Densities of states near the Fermi level: results for crystals of space group P-3m1

Calculations with PBEsol in SIESTA gave densities of states near the Fermi level for 16 crystals of space group P-3m1, as tabulated below. Crystal structures were relaxed beforehand with r2SCAN. The mean atomic mass is not a calculated result. It follows from the formula.

```
crystal,mean atomic mass (u),DOS within 0.2 eV of the Fermi level (states/eV per atom)
ZrHf2C3,81,0.145
HfNb2N3,68,0.423
Zr2HfCN2,67,0.284
Hf2MoN3,82,0.433
Zr2NbCN2,53,0.312
Al3Ni2,40,0.261
AlMoN2,38,0.289
AlIn2SbP2,73,0.371
Zr2MoN3,53,0.511
NaCu4S4,45,0.248
Ti3PO2,34,0.716
NbMoN2,54,0.397
Ti3AsO2,42,0.800
ZrTi2C3,37,0.154
Ti3NO2,32,0.530
Ti3SbO2,50,0.820
```

In this table, density of states near the Fermi level and mean atomic mass show no clear relation.